All values in the following table come from rev-vdW-DF2 calculations in CP2K and give the density of states near the Fermi level and work function of 10 films that contain silicon. These calculations start from structures that had already been relaxed with PBE.

| crystal | crystal structure | film | DOS within 0.2 eV of the Fermi level (states/eV per atom) | work function (eV) |
|---|---|---|---|---|
| Si5Ge3C2(100) | I-4m2 | 5.4 Å | 0.407 | 5.167 |
| LaRuSi3(100) | I4mm | 8.5 Å | 0.443 | 4.208 |
| TiSi2(110) | Cmcm | 10.3 Å | 0.464 | 3.681 |
| HfTiSi4(110) | F222 | 4.3 Å | 0.506 | 3.896 |
| Ta2NbSi6(001) | C222 | 13.2 Å | 0.676 | 4.558 |
| TiNbSi4(110) | F222 | 4.2 Å | 0.749 | 4.388 |
| NbWSi4(100) | C2/m | 4.0 Å | 0.919 | 4.557 |
| WSiGe(110) | I4mm | 4.6 Å | 0.921 | 4.769 |
| TiCoSi(001) | Pnma | 13.8 Å | 1.060 | 3.730 |
| VSi2(0001) | P6_222 | 6.4 Å | 1.106 | 4.460 |

The work function does not follow the density of states near the Fermi level in any recognisable pattern across this set. Of all the crystals in the table, VSi2(0001) has the highest density of states near the Fermi level at 1.106 states/eV per atom, while Si5Ge3C2(100) has the lowest at 0.407 states/eV per atom.